### Record of minimum direct gap, electron affinity and ionisation energy for films that contain tantalum

Below: minimum direct gap, electron affinity and ionisation energy for 9 films that contain tantalum, as calculated with PBE0@PBE in GPAW 26.7.0. The calculations started from structures already relaxed with PBE.

| crystal | crystal structure | film | minimum direct gap (eV) | electron affinity (eV) | ionisation energy (eV) |
|---|---|---|---|---|---|
| YTaO4(010) | P2/c | 11.1 Å | 6.879 | 2.402 | 9.17 |
| TaAlO4(110) | C2/m | 10.9 Å | 6.487 | 2.238 | 8.63 |
| TaNbO5(010) | Cm | 3.9 Å | 5.449 | 2.959 | 8.33 |
| Na2TaNbO6(11-20) | R-3 | 11.1 Å | 5.440 | 2.612 | 7.98 |
| TaNO(001) | P2_1/c | 7.7 Å | 3.977 | 4.086 | 7.94 |
| LiTaO3(11-20) | R3c | 5.2 Å | 6.339 | 1.589 | 7.90 |
| Ta2O5(010) | Cmmm | 13.1 Å | 4.434 | 3.778 | 7.24 |
| Ta3N5(001) | Cmcm | 15.5 Å | 3.212 | 2.783 | 5.82 |
| TaGaC2(11-20) | R3m | 5.2 Å | 2.145 | 3.211 | 4.64 |

The largest minimum direct gap in the table was found for YTaO4(010), at 6.879 eV. The smallest minimum direct gap was that of TaGaC2(11-20), at 2.145 eV. Crystals with a larger minimum direct gap mostly had a higher ionisation energy as well. Against this tendency, the ionisation energy of LiTaO3(11-20) (7.90 eV) was lower than that of Na2TaNbO6(11-20) (7.98 eV), even though LiTaO3(11-20) had the larger minimum direct gap (6.339 eV against 5.440 eV).